**Crystals that contain cadmium compared by transverse speed of sound and basal-plane lattice thermal conductivity at 300 K**

The table below lists the transverse speed of sound and basal-plane lattice thermal conductivity at 300 K of 9 crystals that contain cadmium. All values were calculated with PBEsol in VASP.

```
crystal            transverse speed of sound (km/s)  basal-plane lattice thermal conductivity at 300 K (W/(m K))
Ga2CdS4 (I-4)                                  2.37                                                          6.9
MgCdS2 (P-4m2)                                 2.25                                                         11.9
CdPbP2 (I-42d)                                 2.05                                                         14.2
Zn2Cd2TeS3 (P3m1)                              1.97                                                          2.3
MgCdSe2 (P-4m2)                                1.83                                                          6.7
ZnCd2Se3 (I-4m2)                               1.82                                                          6.1
Cd3Te2S (P3m1)                                 1.62                                                          3.5
Cd3Te2S (I-4m2)                                1.62                                                          4.1
MgCdHgSe3 (P3m1)                               1.60                                                          2.2
```

There is a tendency here: a higher transverse speed of sound usually goes along with a higher basal-plane lattice thermal conductivity at 300 K. The trend is not followed by Ga2CdS4 and CdPbP2. The transverse speed of sound of Ga2CdS4 is higher (2.37 km/s, against 2.05 km/s for CdPbP2), while the basal-plane lattice thermal conductivity at 300 K of Ga2CdS4, at 6.9 W/(m K), is lower than the 14.2 W/(m K) of CdPbP2.

The transverse speed of sound runs from 1.60 km/s for MgCdHgSe3 up to 2.37 km/s for Ga2CdS4. Averaged over the 3 crystals that contain tellurium, the transverse speed of sound is 1.74 km/s. Over all the others, it is 1.99 km/s.